For 11 point defects in crystals that contain fluorine, maximum atomic spin moment and maximum shift of a host atom were computed. The method was r2SCAN+rVV10, and the program was the unnamed code. The table shows the results.

| crystal | crystal structure | defect | max. spin moment of an atom (μB) | max. shift of a host atom (Å) |
|---|---|---|---|---|
| LaOF | R-3m | F vacancy, cell of 23 atoms | 0.04 | 0.02 |
| KMgF3 | cubic perovskite | F vacancy, cell of 39 atoms | 0.02 | 0.04 |
| Cs2SiF6 | Fm-3m | Cs vacancy, cell of 35 atoms | 0.05 | 0.06 |
| ZrVF6 | Fm-3m | Zr-on-V antisite, cell of 32 atoms | 2.18 | 0.07 |
| MnNiF6 | R-3 | Ni vacancy, cell of 31 atoms | 2.63 | 0.09 |
| Tl2SiF6 | Fm-3m | F vacancy, cell of 35 atoms | 0.06 | 0.09 |
| RbMgF3 | cubic perovskite | Mg vacancy, cell of 39 atoms | 0.22 | 0.12 |
| NbFeF6 | Fm-3m | Fe vacancy, cell of 31 atoms | 3.68 | 0.13 |
| KNiF3 | cubic perovskite | Ni vacancy, cell of 39 atoms | 1.68 | 0.18 |
| MnF2 | P4_2/mnm | F vacancy, cell of 23 atoms | 4.27 | 0.21 |
| PdAs2F12 | P-1 | Pd interstitial, cell of 31 atoms | 1.14 | 0.34 |

Sorted by maximum atomic spin moment, the crystals show a mostly rising maximum shift of a host atom. A crystal with a larger maximum atomic spin moment usually has a larger maximum shift of a host atom. The Zr-on-V antisite in ZrVF6 and the Mg vacancy in RbMgF3 break the trend. The maximum atomic spin moment is larger for the Zr-on-V antisite in ZrVF6 (2.18 μB) than for the Mg vacancy in RbMgF3 (0.22 μB). The maximum shift of a host atom is smaller for the Zr-on-V antisite in ZrVF6 (0.07 Å) than for the Mg vacancy in RbMgF3 (0.12 Å). A further exception follows. The Ni vacancy in MnNiF6 has a larger maximum atomic spin moment than the Pd interstitial in PdAs2F12 (2.63 μB against 1.14 μB). Its maximum shift of a host atom is smaller (0.09 Å against 0.34 Å). The maximum atomic spin moment is largest for the F vacancy in MnF2 (4.27 μB) and smallest for the F vacancy in KMgF3 (0.02 μB).